Below are the work function and density of states near the Fermi level of 9 single layers that contain sulfur. All values were calculated at the LDA level with SIESTA. Structural relaxation was carried out separately, with PBE, prior to these calculations.

| crystal | work function (eV) | DOS within 0.2 eV of the Fermi level (states/eV per atom) |
|---|---|---|
| TiVS4 | 5.79 | 0.614 |
| ZrWS4 | 6.35 | 0.611 |
| HfVS4 | 5.94 | 0.530 |
| VSnS4 | 6.07 | 0.442 |
| ReSeS | 4.73 | 0.306 |
| ZrVS4 | 5.92 | 0.596 |
| ReWS4 | 4.66 | 0.534 |
| WSnS4 | 6.18 | 0.357 |
| VWS4 | 6.20 | 0.498 |

I see no clear relation between the work function and the density of states near the Fermi level in this table. ReSeS shows the lowest density of states near the Fermi level (0.306 states/eV per atom), and TiVS4 the highest (0.614 states/eV per atom).